For 13 point defects in crystals that contain indium, we calculated the defect formation energy and outward shift of the neighbours with SevenNet-l3i5+D3(BJ), using SevenNet 0.13.0. The results are given below.

| crystal | crystal structure | defect | defect formation energy (eV) | mean outward shift of neighbours (Å) |
|---|---|---|---|---|
| GaInSe2 | P-3m1 | Ga vacancy, cell of 31 atoms | 1.5 | -0.58 |
| InP | wurtzite | In vacancy, cell of 35 atoms | 3.1 | -0.25 |
| SrInSn | P6_3/mmc | Sn vacancy, cell of 35 atoms | 1.1 | -0.24 |
| Ga5InP6 | Cm | P vacancy (site 5 of 6), cell of 23 atoms | 1.8 | -0.20 |
| AlGaIn2O6 | Cm | Ga-on-In antisite (4-fold site), cell of 30 atoms | -1.3 | -0.15 |
| AlGaInN3 | P3m1 | N vacancy (next to 1 Al and 3 In), cell of 35 atoms | 1.8 | -0.13 |
| Al2Ga5InN8 | I-4m2 | Al-on-Ga antisite (site 1 of 2), cell of 32 atoms | -1.8 | -0.05 |
| In2Si2O7 | C2/m | Si vacancy, cell of 32 atoms | 15.0 | -0.03 |
| ScInO3 | P6_3/mmc | O vacancy (4-fold site), cell of 29 atoms | 4.9 | -0.01 |
| AlInCu2O4 | P-3m1 | Cu vacancy, cell of 31 atoms | 1.0 | 0.05 |
| GaIn3Te2Se2 | P3m1 | In-on-Ga antisite, cell of 32 atoms | 0.0 | 0.13 |
| AlInO3 | R3c | Al vacancy, cell of 39 atoms | 11.7 | 0.13 |
| InAlN2 | I-42d | N vacancy, cell of 31 atoms | 3.5 | 0.21 |

Of the crystals in the table, the N vacancy in InAlN2 has the largest outward shift of the neighbours (0.21 Å) and the Ga vacancy in GaInSe2 the smallest outward shift of the neighbours (-0.58 Å). No systematic trend connects the outward shift of the neighbours with the defect formation energy in the table.